The formation energy, density, mean nearest-neighbour distance and minimum direct gap of 9 crystals that contain zirconium were obtained from PBEsol calculations performed with ABINIT 10.8.3 and are collected in the table.

| crystal | structure | formation energy (eV/atom) | density (g/cm³) | mean nearest-neighbour distance (Å) | minimum direct gap (eV) |
|---|---|---|---|---|---|
| BaZrB2O6 | R-3 | -2.99 | 4.424 | 1.5853 | 4.345 |
| ZrHfGe2O8 | I-4 | -2.67 | 7.303 | 1.8365 | 4.172 |
| Sr2ZrSnO6 | I4/m | -2.85 | 5.931 | 2.1683 | 4.058 |
| SrZrO3 | P4/mbm | -3.37 | 5.492 | 2.1865 | 3.393 |
| PbZrO3 | P4mm | -2.52 | 7.989 | 2.1325 | 2.583 |
| ZrTiPb2O6 | Amm2 | -2.45 | 8.023 | 2.0378 | 2.216 |
| Cs2ZrI3Cl3 | R3m | -1.77 | 4.034 | 2.9028 | 2.054 |
| ZrGeO3 | cubic perovskite | -2.09 | 5.152 | 2.2130 | 1.806 |
| ZrHf2TiS8 | P-42m | -1.33 | 5.389 | 2.4458 | 0.608 |

The extremes of the mean nearest-neighbour distance are given by Cs2ZrI3Cl3 with 2.9028 Å at the upper end and by BaZrB2O6 with 1.5853 Å at the lower end. The mean nearest-neighbour distance and the minimum direct gap are found to change in opposite directions in most cases. Not every pair fits. For Sr2ZrSnO6 the mean nearest-neighbour distance is 2.1683 Å and the minimum direct gap is 4.058 eV. For ZrTiPb2O6 they are 2.0378 Å and 2.216 eV. The minimum direct gap of Sr2ZrSnO6 is larger, although its mean nearest-neighbour distance is larger. For SrZrO3 and ZrGeO3, the mean nearest-neighbour distance is nearly identical (2.1865 Å and 2.2130 Å), but the minimum direct gap differs markedly (3.393 eV and 1.806 eV).